### Mean nearest-neighbour distance and minimum direct gap computed for sheets that contain boron

Here are 8 sheets that contain boron. For each I give the mean nearest-neighbour distance and minimum direct gap as I calculated them at the LDA level with GPAW 26.7.0.

\begin{tabular}{lrrr}
\hline
crystal & form & mean nearest-neighbour distance (Å) & minimum direct gap (eV) \\
\hline
B3P2N & single layer & 1.581 & 0.763 \\
BN & single layer & 1.436 & 4.616 \\
InBCO & single layer & 1.861 & 0.721 \\
BSb & single layer & 2.115 & 0.304 \\
BP & 5 layers & 1.837 & 0.523 \\
BAs & 2 layers & 1.930 & 0.238 \\
GaBCO & single layer & 1.758 & 1.397 \\
ScBCO & single layer & 1.800 & 0.334 \\
\hline
\end{tabular}

Of all the crystals here, BSb has the largest mean nearest-neighbour distance, 2.115 Å, and BN the smallest mean nearest-neighbour distance, 1.436 Å. Where the minimum direct gap is larger, the mean nearest-neighbour distance is mostly smaller. InBCO and ScBCO don't fit the trend. Although InBCO has the larger minimum direct gap (0.721 eV versus 0.334 eV), its mean nearest-neighbour distance is larger: 1.861 Å against 1.800 Å.